The calculations used PBEsol as implemented in SIESTA. They were carried out for 13 crystals of space group P4/mmm. The table gives the resulting density of states near the Fermi level and Fermi velocity. The column of mean atomic mass was not calculated. It is derived from each formula.

```
crystal,DOS within 0.2 eV of the Fermi level (states/eV per atom),mean Fermi velocity (×10⁵ m/s),mean atomic mass (u)
AlCuPt2,0.19,6.036,120.17
HgCdSe2,0.31,5.545,117.74
InAg2Sn,0.32,11.821,112.32
Zr2CuPt,0.89,3.778,110.27
InCuTe2,0.49,7.038,108.39
VZn2Au,0.58,4.026,94.67
Al2NiPt,0.38,7.637,76.93
NbTeF2,0.56,4.707,64.63
NbAlCo2,0.74,3.763,59.44
Nb2SiC,0.51,5.773,56.48
AlCu3,0.30,10.191,54.41
Al2NiRh,0.43,4.565,53.89
Nb2CN,0.41,8.394,52.96
```

No crystal in the table exceeds the Fermi velocity of InAg2Sn, which is 11.821 ×10⁵ m/s. None falls below that of NbAlCo2, which is 3.763 ×10⁵ m/s. Crystals with a higher Fermi velocity mostly have a lower density of states near the Fermi level. InAg2Sn does not fit this pattern when set beside AlCuPt2. Its Fermi velocity is higher, 11.821 ×10⁵ m/s against 6.036 ×10⁵ m/s. Its density of states near the Fermi level is higher, 0.32 states/eV per atom against 0.19 states/eV per atom. A further exception involves InCuTe2 and HgCdSe2. The Fermi velocity is 7.038 ×10⁵ m/s for InCuTe2 and 5.545 ×10⁵ m/s for HgCdSe2. So InCuTe2 has the higher Fermi velocity. Its density of states near the Fermi level of 0.49 states/eV per atom is nevertheless higher than the 0.31 states/eV per atom of HgCdSe2.